Below are the volume per atom and density of 11 crystals with the rutile structure that contain oxygen. They were calculated with SevenNet-l3i5. The program was SevenNet. The mean atomic mass is fixed by the composition. It was not calculated.

| crystal | volume per atom (Å³) | density (g/cm³) | mean atomic mass (u) |
|---|---|---|---|
| SiO2 | 8.042 | 4.135 | 20 |
| MnO2 | 9.730 | 4.945 | 29 |
| GeO2 | 9.730 | 5.952 | 35 |
| MoO2 | 12.178 | 5.815 | 43 |
| RhO2 | 10.845 | 6.886 | 45 |
| SnO2 | 12.611 | 6.615 | 50 |
| SbO2 | 13.921 | 6.114 | 51 |
| TaO2 | 12.012 | 9.813 | 71 |
| IrO2 | 10.982 | 11.301 | 75 |
| PtO2 | 11.439 | 10.988 | 76 |
| PbO2 | 14.665 | 9.028 | 80 |

The volume per atom ranges from 8.042 Å³ for SiO2 to 14.665 Å³ for PbO2. As a rule, a higher mean atomic mass goes with a larger volume per atom in this table.

IrO2 and MoO2 go against this tendency. The mean atomic mass of IrO2 is higher, at 75 u against 43 u. Yet its volume per atom is smaller, at 10.982 Å³ against 12.178 Å³. In the series SiO2 8.042 Å³, GeO2 9.730 Å³, SnO2 12.611 Å³, PbO2 14.665 Å³, one element is replaced by the next one down its group. The volume per atom increases with each step.